Calculations with HSE06, performed in the unnamed code, provide the gap between filled and empty levels and distance to the site's neighbours of the 10 point defects in crystals that contain phosphorus tabulated below.

| crystal | crystal structure | defect | gap between filled and empty levels (eV) | mean distance to neighbours (Å) |
|---|---|---|---|---|
| Mg2PN3 | Cmc2_1 | 12.5% As | 4.9 | 1.77 |
| Na3InP2O8 | C2/m | Sn-doped, cell of 56 atoms | 2.3 | 1.93 |
| AuPO4 | C2/c | 6.25% Se | 2.3 | 2.18 |
| Mg2InPN4 | Pmn2_1 | Hg-doped, cell of 64 atoms | 1.0 | 2.32 |
| In4CdP4S | R3m | Al-doped, cell of 40 atoms | 1.4 | 2.41 |
| CdGeP2 | I-42d | Se-doped, cell of 32 atoms | 0.9 | 2.51 |
| ZnGeP2 | I-42d | Se-doped, cell of 32 atoms | 0.0 | 2.52 |
| CdSiP2 | I-42d | Ge-doped, cell of 40 atoms | 0.5 | 2.60 |
| MgSnAsP | I2_12_12_1 | Ge-doped, cell of 32 atoms | 0.6 | 2.67 |
| Cd2Sn2Sb3P | C2 | 12.5% Bi | 0.0 | 2.98 |

Crystals with a larger gap between filled and empty levels tend to have a smaller distance to the site's neighbours, although the relation is not strict. The trend does not hold for all pairs. The gap between filled and empty levels of Ge-doped MgSnAsP is larger than that of Se-doped ZnGeP2 (0.6 eV against 0.0 eV), but its distance to the site's neighbours is larger (2.67 Å against 2.52 Å). The 4 crystals that contain cadmium have a mean distance to the site's neighbours of 2.62 Å, compared with 2.23 Å for the remaining ones.